### Calculated ionisation energy, electron affinity and mean nearest-neighbour distance for sheets that contain boron

The table below lists the ionisation energy, electron affinity and mean nearest-neighbour distance of 9 sheets that contain boron, all calculated with rev-vdW-DF2 in VASP.

```
crystal,form,ionisation energy (eV),electron affinity (eV),mean nearest-neighbour distance (Å)
InB2N3,single layer,5.42,2.41,1.567
BP,2 layers,5.37,4.92,1.853
BN,"turned 180°, B over a hollow",5.82,1.71,1.449
BAs,2 layers,5.15,4.85,1.956
B2SeC,3 layers,4.08,3.84,1.745
B3P2N,single layer,4.55,3.63,1.596
B2AsN,single layer,5.33,4.17,1.600
BSb,single layer,4.67,4.32,2.156
B2O3,2 layers,7.32,2.38,1.374
```

Looking at the ionisation energy, the extremes are B2O3 at 7.32 eV and B2SeC at 4.08 eV. The ionisation energy and the mean nearest-neighbour distance broadly run against each other here: where the first is higher, the second is usually smaller. One pair that goes against the trend is BP and B3P2N. The ionisation energy is 5.37 eV for BP and 4.55 eV for B3P2N, while the mean nearest-neighbour distance is 1.853 Å and 1.596 Å, so the mean nearest-neighbour distance of BP is larger despite its higher ionisation energy.